# Mean nearest-neighbour distance, density of states near the Fermi level and density computed for crystals of space group P6_3/mmc that contain boron

Calculations with PBEsol in GPAW were carried out for 8 crystals of space group P6_3/mmc that contain boron, and the resulting mean nearest-neighbour distance, density of states near the Fermi level and density are tabulated below.

<table>
<tr><th>crystal</th><th>mean nearest-neighbour distance (Å)</th><th>DOS within 0.2 eV of the Fermi level (states/eV per atom)</th><th>density (g/cm³)</th></tr>
<tr><td>AgPbB</td><td>2.5577</td><td>0.2</td><td>9.59</td></tr>
<tr><td>AuSiB</td><td>2.2729</td><td>0.2</td><td>9.45</td></tr>
<tr><td>Ru2B3</td><td>2.0437</td><td>0.2</td><td>8.44</td></tr>
<tr><td>AgBC</td><td>1.9883</td><td>0.1</td><td>7.23</td></tr>
<tr><td>Nb2BS</td><td>2.3284</td><td>0.3</td><td>6.90</td></tr>
<tr><td>AgSiB</td><td>2.2661</td><td>0.1</td><td>5.90</td></tr>
<tr><td>CuSiB</td><td>2.1872</td><td>0.2</td><td>4.84</td></tr>
<tr><td>LiB</td><td>1.9341</td><td>0.1</td><td>1.36</td></tr>
</table>

The density of states near the Fermi level mostly increases along with the mean nearest-neighbour distance. This does not hold for AgSiB and Ru2B3. The mean nearest-neighbour distance of AgSiB is larger, 2.2661 Å against 2.0437 Å, while its density of states near the Fermi level is lower, 0.1 states/eV per atom against 0.2 states/eV per atom. Along CuSiB 2.1872 Å, AgSiB 2.2661 Å, AuSiB 2.2729 Å, where only one element changes down a group, the mean nearest-neighbour distance increases at every step.